### Band gap and Poisson's ratio across a set of crystals of space group Fm-3m that contain strontium

The 6 crystals of space group Fm-3m that contain strontium in the following table are characterised by their band gap and Poisson's ratio, each value being the result of a calculation with PBE in the unnamed code.

| crystal | band gap (eV) | Poisson's ratio |
|---|---|---|
| BaSrTi2O6 | 1.810 | 0.2341 |
| BaSrHf2O6 | 3.695 | 0.2416 |
| Ba3Sr | 0.000 | 0.2538 |
| Sr2HfFeO6 | 0.000 | 0.2601 |
| BaSr3 | 0.000 | 0.2727 |
| Sr2HfPbO6 | 2.324 | 0.2851 |

Grouping the crystals shows a mean band gap of 2.006 eV for the 3 that contain hafnium, set against 0.603 eV for all the others. No clear connection between the band gap and the Poisson's ratio can be made out in this table.

Measured band gaps are usually larger than those calculated with PBE.